The table below lists the maximum atomic spin moment and gap between filled and empty levels of 6 point defects in crystals that contain tellurium, calculated with r2SCAN+D3(BJ) in the unnamed plane-wave code.

| crystal | crystal structure | defect | max. spin moment of an atom (μB) | gap between filled and empty levels (eV) |
|---|---|---|---|---|
| Ga4Te3S | Cm | Fe-doped, cell of 32 atoms | 3.461 | 0.26 |
| Sb2Te3 | R-3m | Cr-doped, cell of 35 atoms | 3.305 | 0.22 |
| VAg3Te4 | P-43m | Cd-doped, cell of 32 atoms | 1.085 | 0.13 |
| WMoTe2Se2 | P3m1 | Sc-doped, cell of 24 atoms | 0.174 | 0.00 |
| Te6Br2O11 | Cmcm | Al-doped, cell of 38 atoms | 0.110 | 0.07 |
| GaIn3TeSe3 | P3m1 | close pair of Si dopants, cell of 32 atoms | 0.007 | 0.03 |

Of all the crystals listed, Fe-doped Ga4Te3S comes out with the largest gap between filled and empty levels (0.26 eV), while Sc-doped WMoTe2Se2 has the smallest (0.00 eV). The gap between filled and empty levels mostly rises along with the maximum atomic spin moment. Sc-doped WMoTe2Se2 does not fit this tendency. Its maximum atomic spin moment is larger than that of Al-doped Te6Br2O11 (0.174 μB against 0.110 μB), yet its gap between filled and empty levels is smaller (0.00 eV against 0.07 eV).